### Table of formation energy, volume per atom and density of states near the Fermi level for crystals of space group P3m1

Listed below are 13 crystals of space group P3m1 with their formation energy, volume per atom and density of states near the Fermi level. The values were calculated in CP2K at the optB88-vdW level.

```
crystal,formation energy (eV/atom),volume per atom (Å³),DOS within 0.2 eV of the Fermi level (states/eV per atom)
Si4Ge3Sn,0.10,23.522,0.056
HfTeSe,-1.15,28.726,0.112
HfWTe3S,-0.64,26.917,0.250
Pt2TeSe2S,-0.35,22.409,0.297
WSnSe4,-0.19,24.733,0.312
Zr2NbCN2,-1.50,12.050,0.335
ZrNb3Al2C2,-0.63,15.303,0.409
InAuPd2Sn,-0.28,20.409,0.460
GaAuPd2Sn,-0.22,19.525,0.499
ReWTe2Se2,-0.02,24.258,0.707
TaNbMo,-0.09,17.306,0.924
TaNbTe2Se2,-0.58,25.788,0.979
Re2Te3S,0.16,24.467,1.092
```

In this set of crystals, the volume per atom gave no clear indication of the density of states near the Fermi level. Splitting the table into the 6 crystals that contain tellurium and the rest gave mean volumes per atom of 25.427 Å³ and 18.978 Å³.